Calculated distance to the site's neighbours and change in volume per atom for gallium-doped crystals

Values of distance to the site's neighbours and change in volume per atom were calculated for 15 gallium-doped crystals using PBE+D3(BJ) in the unnamed code and are tabulated here.

\begin{tabular}{lrrrr}
\hline
crystal & crystal structure & defect & mean distance to neighbours (Å) & change in volume (\%) \\
\hline
SnS2 & CdI2 type & Ga-doped, cell of 27 atoms & 2.5016 & -3.9 \\
Zn3Pb5O8 & P4mm & Ga-doped, cell of 32 atoms & 2.0103 & -2.4 \\
ZrTiS4 & P-3m1 & Ga-doped, cell of 24 atoms & 2.4699 & 0.1 \\
Nb2WMoS8 & Pmm2 & Ga-doped, cell of 48 atoms & 2.4922 & 0.1 \\
SnO & P4/nmm & Ga-doped, −0.75\% biaxial strain in the (001) plane, cell of 32 atoms & 2.1659 & -1.3 \\
TiSn2Se3S3 & P3m1 & Ga-doped, cell of 36 atoms & 2.5552 & -1.4 \\
PtSnTe4 & P2/m & Ga-doped, cell of 24 atoms & 2.8530 & -1.7 \\
GeSnSe4 & P-3m1 & Ga-doped, cell of 24 atoms & 2.6221 & -1.8 \\
SnSbPS6 & R3 & Ga-doped, cell of 36 atoms & 2.5134 & -2.1 \\
Cu2TeSe & Pmm2 & Ga-doped, cell of 32 atoms & 2.6510 & 2.7 \\
ZnIn2S4 & P6\_3mc & Ga-doped, cell of 42 atoms & 2.3255 & 1.0 \\
MgSnO2 & Pm & Ga-doped, cell of 24 atoms & 1.9544 & -0.9 \\
TiSnS4 & P2/m & Ga-doped, cell of 24 atoms & 2.4755 & -2.6 \\
MgZnH4O4 & C2/m & Ga-doped, cell of 40 atoms & 2.0590 & 4.2 \\
TiPtS4 & P-3m1 & Ga-doped, cell of 24 atoms & 2.4625 & -1.0 \\
\hline
\end{tabular}

No consistent trend links the distance to the site's neighbours to the change in volume per atom across these crystals. A close match in distance to the site's neighbours (2.5016 Å for Ga-doped SnS2, 2.4922 Å for Ga-doped Nb2WMoS8) does not carry over to change in volume per atom, which is −3.9 % for Ga-doped SnS2 and 0.1 % for Ga-doped Nb2WMoS8. The 8 crystals that contain tin have a mean change in volume per atom of −2.0 %, against 0.7 % for the others.